Data set of zinc vacancies in crystals that contain oxygen with defect formation energy, maximum shift of a host atom and outward shift of the neighbours

Listed below are the defect formation energy, maximum shift of a host atom and outward shift of the neighbours of 18 zinc vacancies in crystals that contain oxygen, as calculated with MACE-MPA-0 in MACE.

\begin{tabular}{lrrrrr}
\hline
crystal & crystal structure & defect & defect formation energy (eV) & max. shift of a host atom (Å) & mean outward shift of neighbours (Å) \\
\hline
ZnAl2O4 & spinel & Zn vacancy, cell of 27 atoms & 6.23 & 0.09 & 0.084 \\
Zn2Al3GaO8 & R-3m & Zn vacancy, cell of 27 atoms & 6.13 & 0.09 & 0.088 \\
Zn2AlGa3O8 & R-3m & Zn vacancy, cell of 27 atoms & 6.07 & 0.12 & 0.098 \\
MgZnSn2O6 & R3 & Zn vacancy, cell of 39 atoms & 4.81 & 0.12 & 0.117 \\
Zn2Sn3O8 & P6\_3mc & Zn vacancy (4-fold site), cell of 25 atoms & 5.15 & 0.13 & 0.109 \\
MgZn3O4 & Pm-3m & Zn vacancy, cell of 31 atoms & 2.80 & 0.14 & 0.141 \\
Zn3TeO6 & R3 & Zn vacancy (site 3 of 3), cell of 39 atoms & 4.28 & 0.17 & 0.152 \\
Zn4GeSnO8 & F-43m & Zn vacancy, cell of 27 atoms & 4.79 & 0.18 & 0.113 \\
Ti2ZnCdO6 & R3 & Zn vacancy, cell of 39 atoms & 3.95 & 0.22 & 0.149 \\
Mg2Zn3O5 & Imm2 & Zn vacancy (site 1 of 2), cell of 29 atoms & 4.53 & 0.23 & 0.215 \\
ScZnInO4 & R3m & Zn vacancy, cell of 27 atoms & 4.73 & 0.24 & 0.205 \\
MgZn4O5 & Cm & Zn vacancy (site 3 of 4), cell of 29 atoms & 4.48 & 0.25 & 0.202 \\
Mg2Zn2CdO5 & Cm & Zn vacancy (site 1 of 2), cell of 29 atoms & 4.61 & 0.27 & 0.253 \\
ZnSiO3 & C2/m & Zn vacancy, cell of 29 atoms & 5.24 & 0.29 & 0.130 \\
Zn3AlInO6 & R3m & Zn vacancy (site 2 of 3), cell of 32 atoms & 5.22 & 0.31 & 0.249 \\
MgZn5O6 & P3m1 & Zn vacancy (site 5 of 5), cell of 35 atoms & 4.56 & 0.46 & 0.236 \\
ZnCd3O4 & P-43m & Zn vacancy, cell of 31 atoms & 4.87 & 0.49 & 0.490 \\
MgZnO2 & P3m1 & Zn vacancy (site 2 of 3), cell of 35 atoms & 4.39 & 0.52 & 0.252 \\
\hline
\end{tabular}

Sorting by outward shift of the neighbours brings out a trend: the maximum shift of a host atom is mostly larger where the outward shift of the neighbours is larger, even if not in every case. For the Zn vacancy in Mg2Zn3O5 and the Zn vacancy in ZnSiO3 the tendency is reversed: outward shift of the neighbours 0.215 Å against 0.130 Å, maximum shift of a host atom 0.23 Å against 0.29 Å, so the Zn vacancy in Mg2Zn3O5 has the larger outward shift of the neighbours but the smaller maximum shift of a host atom. A close match in outward shift of the neighbours does not mean a close match in maximum shift of a host atom. The Zn vacancy in Zn3AlInO6 has 0.249 Å and the Zn vacancy in MgZnO2 0.252 Å, yet the maximum shift of a host atom is 0.31 Å for the one and 0.52 Å for the other.